**Results for sheets that contain iron: maximum atomic spin moment and work function**

Each row of the table is one of 13 sheets that contain iron. The columns hold maximum atomic spin moment and work function, and these were computed in VASP 6.6.1 with rev-vdW-DF2.

| crystal | form | max. spin moment of an atom (μB) | work function (eV) |
|---|---|---|---|
| FeRuCl6 | single layer | 3.68 | 6.386 |
| FeCuCl4 | single layer | 3.67 | 6.381 |
| CdFeCl4 | single layer | 3.51 | 5.722 |
| FeCl2 | parallel, Cl over Cl | 3.50 | 5.687 |
| FeBr2 | 4 layers | 3.45 | 5.421 |
| FeC2S2N2 | single layer | 3.37 | 5.272 |
| FeI2 | 2 layers | 3.36 | 5.147 |
| FeBi2Se4 | single layer | 3.27 | 5.088 |
| VFe2Se4 | single layer | 2.31 | 4.951 |
| MnFeTe2 | single layer | 2.09 | 4.586 |
| FeTe | 3 layers | 2.01 | 4.531 |
| Ga2FeS4 | single layer | 3.23 | 4.514 |
| FeH2O2 | 5 layers | 3.61 | 2.072 |

On the whole, a larger work function goes with a larger maximum atomic spin moment in this table. A few crystals may not follow this. The tendency does not hold everywhere. Take FeI2 and FeH2O2. The work function of FeI2 is 5.147 eV and that of FeH2O2 is 2.072 eV, so FeI2 has the larger work function. Even so, the maximum atomic spin moment of FeI2 is smaller than that of FeH2O2, 3.36 μB compared with 3.61 μB. Of all the crystals here, FeRuCl6 has the largest work function, with 6.386 eV. The smallest work function is found for FeH2O2, with 2.072 eV.